Listed below are 13 crystals of space group Cmcm together with their volume per atom and formation energy. These values were obtained from PBE calculations in VASP. The values of mean atomic mass were taken from the formulas and are not outputs of the calculations. Calculations with PBE usually overestimate the volume slightly, and the density is accordingly slightly underestimated.

```
crystal     mean atomic mass (u)  volume per atom (Å³)  formation energy (eV/atom)
CaZnIn3Co                  84.81                  21.7                      -0.155
SrNi5P3                    52.67                  13.6                      -0.720
PrZn2Co2                   77.91                  17.2                      -0.064
V3PtB3                     54.33                  10.3                      -0.624
Ho2YCo2Si3                 77.61                  18.0                      -0.758
Ho2ErFeB7                  57.15                  11.1                      -0.627
Dy5V3C                    108.59                  23.6                       0.312
NdFeCo4Si3                 57.79                  14.0                      -0.544
Ho9V4B                    121.35                  23.9                       0.159
AlCl3                      33.33                  24.5                      -1.384
LaIn4Ni                   109.48                  23.5                      -0.403
Tm3FeB5C2                  58.25                  11.0                      -0.421
Tb3ZnFe3                  101.39                  19.4                      -0.058
```

The formation energy ranges from -1.384 eV/atom for AlCl3 to 0.312 eV/atom for Dy5V3C. A tendency is apparent: where the mean atomic mass is higher, the formation energy is usually higher as well. One exception is Ho2YCo2Si3, compared with V3PtB3. Although the mean atomic mass of Ho2YCo2Si3 is higher (77.61 u against 54.33 u), its formation energy (-0.758 eV/atom) is lower than that of V3PtB3 (-0.624 eV/atom).